Below are 7 crystals of space group R-3m. Their volume per atom, density and lattice parameter c were calculated using RPBE as implemented in the unnamed plane-wave code. Note on the columns: the mean atomic mass is taken from the formula, not calculated.

```
crystal  volume per atom (Å³)  density (g/cm³)  mean atomic mass (u)  c (Å)
Sb                       33.3            6.066                   122  11.94
Bi                       39.0            8.889                   209  12.79
CoMo                     13.6            9.424                    77  13.05
V2CN                      9.1            5.867                    32  14.44
LiAlO2                    8.5            3.211                    16  14.55
Ti2CN                    10.1            5.027                    30  14.98
Zr2CN                    12.8            6.760                    52  16.22
```

At the top end, Zr2CN reaches a lattice parameter c of 16.22 Å, and at the bottom end Sb has 11.94 Å. On the whole, the mean atomic mass is lower where the lattice parameter c is larger. The tendency does not hold for Zr2CN against LiAlO2: the lattice parameter c is larger for Zr2CN (16.22 Å against 14.55 Å), whereas its mean atomic mass is higher (52 u against 16 u). The mean lattice parameter c is 15.21 Å for the 3 crystals that contain carbon and 13.08 Å for the others.